**Comparison of band gap and volume per atom across crystals of space group R3m**

Calculations with r2SCAN in VASP gave the band gap and volume per atom of the 14 crystals of space group R3m shown below.

```json
[
  {"crystal": "Zr2Ti2CN3", "band gap (eV)": 0.0, "volume per atom (Å³)": 11.0},
  {"crystal": "Sc5B2N7", "band gap (eV)": 2.1, "volume per atom (Å³)": 12.2},
  {"crystal": "NaBrO3", "band gap (eV)": 3.9, "volume per atom (Å³)": 15.7},
  {"crystal": "HfGeSnC", "band gap (eV)": 0.0, "volume per atom (Å³)": 19.7},
  {"crystal": "InBAs2", "band gap (eV)": 0.0, "volume per atom (Å³)": 20.8},
  {"crystal": "AlGa6Sb4N3", "band gap (eV)": 0.0, "volume per atom (Å³)": 20.9},
  {"crystal": "Al7As3P4", "band gap (eV)": 1.6, "volume per atom (Å³)": 21.5},
  {"crystal": "Ga7Sb3P4", "band gap (eV)": 0.0, "volume per atom (Å³)": 23.8},
  {"crystal": "In5As2P3", "band gap (eV)": 0.5, "volume per atom (Å³)": 26.8},
  {"crystal": "Cd5Hg3Se4S4", "band gap (eV)": 0.2, "volume per atom (Å³)": 27.4},
  {"crystal": "Y2HgP2Br2", "band gap (eV)": 0.0, "volume per atom (Å³)": 29.7},
  {"crystal": "SnPbSe2", "band gap (eV)": 0.7, "volume per atom (Å³)": 29.8},
  {"crystal": "InAlSb2", "band gap (eV)": 0.8, "volume per atom (Å³)": 32.3},
  {"crystal": "Sr2LiPt", "band gap (eV)": 0.0, "volume per atom (Å³)": 32.8}
]
```

The data give no clear trend of band gap with volume per atom.